Below, the net spin moments per atom are listed for 12 crystals that contain europium. These values were obtained from calculations with r2SCAN in VASP 6.6.1. Structural relaxation had been carried out beforehand with PBEsol. The mean atomic mass is not a result of the calculations but follows directly from the formula.

| crystal | structure | mean atomic mass (u) | net moment per atom (μB) |
|---|---|---|---|
| EuO | R3m | 84.0 | 0.0 |
| EuHfAgWO6 | F-43m | 71.8 | 0.7 |
| SrEuSi3Ge | Imm2 | 66.1 | 1.1 |
| SrEuSi4 | I-4m2 | 58.7 | 1.1 |
| EuAu5 | P6/mmm | 189.5 | 1.2 |
| EuAg2Au3 | P6/mmm | 159.8 | 1.2 |
| EuAg3Au2 | Cmmm | 144.9 | 1.2 |
| EuNbO3 | cubic perovskite | 58.6 | 1.3 |
| EuInCdSb2 | P3m1 | 124.5 | 1.4 |
| EuZn2AsP | P3m1 | 77.7 | 1.4 |
| EuH2 | fluorite | 51.3 | 2.3 |
| Eu2ZnCd | P4/mmm | 120.4 | 3.5 |

Of all crystals listed, Eu2ZnCd has the largest net spin moment per atom, at 3.5 μB, and EuO the smallest, at 0.0 μB. In this table, the mean atomic mass does not follow the net spin moment per atom in any clear way. The mean net spin moment per atom is 0.7 μB among the 3 crystals that contain oxygen and 1.6 μB among the others.